**Density of states near the Fermi level, mean nearest-neighbour distance and surface energy for films with (001) faces that contain tin**

This table holds calculated density of states near the Fermi level, mean nearest-neighbour distance and surface energy of 12 films with (001) faces that contain tin. Method: PBE, program: VASP.

\begin{tabular}{lrrrrr}
\hline
crystal & crystal structure & film & DOS within 0.2 eV of the Fermi level (states/eV per atom) & mean nearest-neighbour distance (Å) & surface energy (J/m²) \\
\hline
Ni3Cu2Sn2(001) & C2/m & 4.8 Å & 0.79 & 2.42 & 1.113 \\
Ni3Ag2Sn2(001) & C2/m & 5.1 Å & 0.92 & 2.53 & 1.039 \\
Ni3CuSn2(001) & Immm & 6.4 Å & 0.89 & 2.56 & 0.793 \\
SnTeS(001) & F-43m & 5.6 Å & 0.38 & 2.68 & 0.147 \\
CuAuSn2(001) & Pnnm & 6.5 Å & 0.71 & 2.71 & 0.724 \\
PtSn4(001) & Ccce & 13.1 Å & 0.49 & 2.74 & 0.586 \\
CuAuSn(001) & I4/mmm & 6.5 Å & 0.33 & 2.74 & 0.551 \\
AuSn4(001) & Ccce & 13.3 Å & 0.57 & 2.84 & 0.441 \\
Ag3Sn(001) & Pmmn & 5.3 Å & 0.39 & 2.91 & 0.553 \\
In2AuSn2(001) & C2/m & 19.1 Å & 0.50 & 2.98 & 0.334 \\
Sn(001) & I4\_1/amd & 12.9 Å & 0.56 & 3.08 & 0.356 \\
BaSn(001) & Cmcm & 9.4 Å & 0.95 & 3.31 & 0.510 \\
\hline
\end{tabular}

Mean nearest-neighbour distance ranges from 2.42 Å for Ni3Cu2Sn2(001) to 3.31 Å for BaSn(001). A lower surface energy is mostly found in crystals whose mean nearest-neighbour distance is larger. Compare Ag3Sn(001) and SnTeS(001): the mean nearest-neighbour distance is larger for Ag3Sn(001) (2.91 Å, against 2.68 Å), but the surface energy is higher (0.553 J/m², against 0.147 J/m²).